## Computed change in volume per atom and distance to the site's neighbours for a set of point defects in crystals that contain germanium

The table lists 14 point defects in crystals that contain germanium with their change in volume per atom and distance to the site's neighbours, calculated with PBEsol in VASP.

```
crystal       crystal structure                                             defect  change in volume (%)  mean distance to neighbours (Å)
NiPdSiGe                   Pmm2                                             25% Sn                   3.3                           2.6941
Ni4Si3Ge                     Pm                                           16.7% Zn                   0.7                           2.5214
Si7Ge5                       Cm                         Sb-doped, cell of 24 atoms                   1.8                           2.5830
Si3Ge2Sn                   P3m1                         Al-doped, cell of 24 atoms                   0.7                           2.4952
Ti3TaSi3Ge                 Pmm2  8.33% Zr, −1.2% biaxial strain in the (001) plane                   0.7                           2.8254
Si9Ge                       R3m                         In-doped, cell of 30 atoms                   1.8                           2.5465
Co5Ru2Si2Ge2               P3m1                                           6.67% Al                   1.0                           2.5434
Mg6SiGe2                   Immm                                           12.5% Sb                   1.5                           2.9104
HfGeSn2N4                    Cm                                             25% Sb                  -1.1                           2.1785
Pt2Ge                     P-62m                                           16.7% Pd                  -0.8                           2.7109
ZnCu2GeTe4                  I-4    25% Co, +0.8% biaxial strain in the (001) plane                  -0.5                           2.4608
SiGe                      P-6m2                                             25% In                   6.9                           2.6329
SiGeN2O                    P2_1                                            12.5% S                   4.1                           2.3006
SiGeSnN4                     Pm                         Al-doped, cell of 28 atoms                   2.1                           1.8772
```

No clear relation between the change in volume per atom and the distance to the site's neighbours is seen in this table. Mean distance to the site's neighbours: 2.1188 Å for the 3 crystals that contain nitrogen, 2.6295 Å for all others.